### Band gap and density of crystals of four elements

The table below lists the band gap and density of 20 crystals of four elements, calculated with r2SCAN+D3(BJ) in GPAW. No calculation was needed for the mean atomic mass, which is obtained from the formula.

```
crystal              mean atomic mass (u)  band gap (eV)  density (g/cm³)
NbGaTe2Se2 (P-6m2)                     96          0.000            6.675
AlB5P3N3 (P3m1)                        18          0.000            3.128
ReWMo2S8 (Cm)                          68          0.000            6.352
NbReSe2S2 (P-6m2)                      84          0.000            7.004
TaMoTe2S2 (P3m1)                       99          0.000            7.474
GaBiTeSe2 (P3m1)                      113          0.000            6.953
WSnSe2S2 (P-6m2)                       87          0.000            6.794
Al2In2SbN3 (P3m1)                      56          0.000            5.678
NbRe3Se3S5 (P3m1)                      87          0.000            7.558
NbCuSe2O7 (Cmcm)                       39          0.308            4.901
GeSn3Se4S4 (P-3m1)                     73          0.412            5.114
W4TeSe4S3 (P3m1)                      106          0.576            8.816
Mo4TeSe3S4 (Pm)                        73          0.636            6.166
CaMg2PN (P4/mmm)                       27          0.750            2.721
Ga6In2Se5S3 (P3m1)                     71          1.146            4.819
ZnCdSeS (P3m1)                         72          1.159            5.107
BaCuTeF (P4/nmm)                       87          1.192            6.391
SbAsS2I2 (Pmc2_1)                      86          1.700            4.922
CsMgBiH6 (P3m1)                        41          3.065            3.587
Rb2CaH2Cl2 (P4/mmm)                    41          4.206            2.415
```

The density ranges from 2.415 g/cm³ for Rb2CaH2Cl2 to 8.816 g/cm³ for W4TeSe4S3. There is a general tendency for the mean atomic mass to rise with the density: a higher density mostly goes with a higher mean atomic mass. Compare ReWMo2S8 with SbAsS2I2: ReWMo2S8 has the higher density (6.352 g/cm³ against 4.922 g/cm³) but the lower mean atomic mass (68 u against 86 u). SbAsS2I2 is less dense than ReWMo2S8 even though its atoms are heavier. The reason is its larger volume per atom, 28.9 Å³ against 17.8 Å³, since density is simply mean atomic mass divided by volume per atom. A further exception is NbReSe2S2 compared with NbGaTe2Se2: NbReSe2S2 has the higher density (7.004 g/cm³ against 6.675 g/cm³), yet its mean atomic mass is lower (84 u against 96 u). Density is the mean atomic mass divided by the volume per atom. For NbGaTe2Se2 the mean atomic mass is higher than for NbReSe2S2, but the volume per atom is larger as well (23.9 Å³ against 19.8 Å³), and this is enough to make NbGaTe2Se2 the less dense of the two.

Calculations of this kind do not tell us whether all of these crystals can actually be made, and some of them exist only on paper.